Crystals that contain germanium and their calculated formation energy and mean nearest-neighbour distance

The table gives the formation energy and mean nearest-neighbour distance calculated for 9 crystals that contain germanium. The calculations were performed with UPET at the PET-OMat-S level.

| crystal | formation energy (eV/atom) | mean nearest-neighbour distance (Å) |
|---|---|---|
| GeC (I-4m2) | 0.85 | 1.9199 |
| Ti3Co2PtSi2Ge (Amm2) | −0.78 | 2.4179 |
| SiGe (wurtzite) | 0.03 | 2.4205 |
| Mn2CoRhGe2 (P-6m2) | −0.25 | 2.4612 |
| Li2GePbS4 (C2/m) | −0.65 | 2.4898 |
| CeNi2Ge2 (I4/mmm) | −0.66 | 2.5374 |
| Ta2SiGe (Pmc2_1) | −0.22 | 2.5849 |
| SrPd2Ge2 (I4/mmm) | −0.71 | 2.7205 |
| InAg4Ge (P-6m2) | 0.07 | 2.8035 |

No clear relation between the formation energy and the mean nearest-neighbour distance is apparent in this table.